I calculated substitution energy, change in volume per atom and distance to the site's neighbours for 11 point defects in crystals that contain rubidium with r2SCAN, using VASP 6.6.1. The results are collected in the table below.

```
crystal    crystal structure                      defect  substitution energy (eV)  change in volume (%)  mean distance to neighbours (Å)
Rb2Te           antifluorite   S-doped, cell of 24 atoms                       0.2                  −3.3                           3.5013
CsRbSnI6               F-43m  Fe-doped, cell of 36 atoms                       1.5                  −2.4                           2.7678
RbBr               rock salt   O-doped, cell of 32 atoms                       3.5                  −2.3                           3.2032
Rb3As               P6_3/mmc   S-doped, cell of 24 atoms                      −1.3                  −0.3                           3.7840
RbNiCl3             P6_3/mmc  Co-doped, cell of 30 atoms                       0.1                   0.2                           2.4311
CsRbSb2O6              Fm-3m  Tl-doped, cell of 40 atoms                       1.8                   0.4                           2.8326
Rb2TeBr6               Fm-3m  Cs-doped, cell of 36 atoms                      −0.2                   0.7                           3.8847
Rb                       bcc  Cs-doped, cell of 32 atoms                       0.0                   0.7                           5.0699
RbCdF3      cubic perovskite  In-doped, cell of 35 atoms                       0.5                   0.8                           2.1301
RbScCdN2               P-4m2  Cs-doped, cell of 30 atoms                       0.0                   1.0                           3.2302
RbZn4As3              P4/mmm  Cs-doped, cell of 32 atoms                      −0.1                   1.2                           3.9740
```

As a rule, the substitution energy is lower where the distance to the site's neighbours is larger, though not in every case. An exception is O-doped RbBr: its distance to the site's neighbours (3.2032 Å) is larger than that of Co-doped RbNiCl3 (2.4311 Å), yet its substitution energy (3.5 eV) is higher than that of Co-doped RbNiCl3 (0.1 eV). The largest distance to the site's neighbours in the table belongs to Cs-doped Rb (5.0699 Å), the smallest to In-doped RbCdF3 (2.1301 Å).